The table below lists the gap between filled and empty levels and maximum atomic spin moment of 12 point defects in crystals that contain oxygen, calculated with PBE+U in SIESTA. Structural relaxation was carried out separately, with PBEsol, prior to these calculations.

| crystal | crystal structure | defect | gap between filled and empty levels (eV) | max. spin moment of an atom (μB) |
|---|---|---|---|---|
| Mn2ZnO4 | I4_1/amd | Mn-on-Zn antisite, cell of 28 atoms | 0.96 | 4.605 |
| MnCr2O4 | spinel | Cr vacancy, cell of 27 atoms | 0.08 | 4.493 |
| LiSiNO | Pca2_1 | Mn-doped, cell of 32 atoms | 0.86 | 4.032 |
| SrCaTi2O6 | Cmcm | 25% Fe | 0.00 | 3.590 |
| CuAuO | Cmme | Co-doped, cell of 24 atoms | 0.00 | 2.209 |
| K2NiO2 | I4/mmm | P-doped, −1% biaxial strain in the (001) plane, cell of 25 atoms | 0.00 | 1.403 |
| AlGaO3 | Cm | Ti-doped, cell of 30 atoms | 0.82 | 0.886 |
| HfTiO4 | P2_12_12 | Ti vacancy, cell of 23 atoms | 0.00 | 0.666 |
| ZrTiO4 | C2/m | N-doped, cell of 36 atoms | 0.92 | 0.640 |
| Ba2SrTi3O9 | Amm2 | Ti vacancy (site 1 of 3), cell of 29 atoms | 0.00 | 0.423 |
| BaTiB2O6 | R-3 | Sb-doped, cell of 40 atoms | 0.12 | 0.271 |
| Ba3SiO5 | I4/mcm | Sb-doped, cell of 36 atoms | 0.55 | 0.270 |

The gap between filled and empty levels and the maximum atomic spin moment show no clear relation in this table.